Table of density and maximum zone-centre phonon frequency without LO shift: crystals of two elements

The table below lists the density and maximum zone-centre phonon frequency without LO shift of 17 crystals of two elements, which I calculated with MACE-MPA-0 in MACE 0.3.16.

```
crystal   structure  density (g/cm³)  max. phonon at Γ, no LO shift (cm⁻¹)
NbMo           Cmmm              9.3                                   226
LiPd      CsCl type              7.0                                   351
NiRu3          Pmm2             11.4                                   203
CoPd        WC type             10.2                                   226
Ta2Nb     CdI2 type             13.4                                   161
Ba2Sr7        P-3m1              2.9                                    96
TlS          I4/mcm              7.0                                   283
SiGe7          P3m1              4.8                                   343
NbW       CsCl type             13.5                                   212
PdMo3    Cu3Au type             10.5                                   201
HfV         WC type             10.6                                    96
MgO       rock salt              3.5                                   330
BaF2       fluorite              4.7                                   242
NiGe      CsCl type              8.3                                   143
CaCd      CsCl type              4.4                                   131
NaF       rock salt              2.6                                   204
Fe3As         Pm-3n              8.3                                   298
```

NbW has the highest density in the table, 13.5 g/cm³, and NaF has the lowest density, 2.6 g/cm³. The density and the maximum zone-centre phonon frequency without LO shift do not appear to be related in any clear way here.

Mean density: 12.1 g/cm³ for the 3 crystals that contain niobium, 6.9 g/cm³ for the others. The density is almost equal for PdMo3 and HfV, 10.5 g/cm³ against 10.6 g/cm³, yet the maximum zone-centre phonon frequency without LO shift differs clearly, 201 cm⁻¹ against 96 cm⁻¹.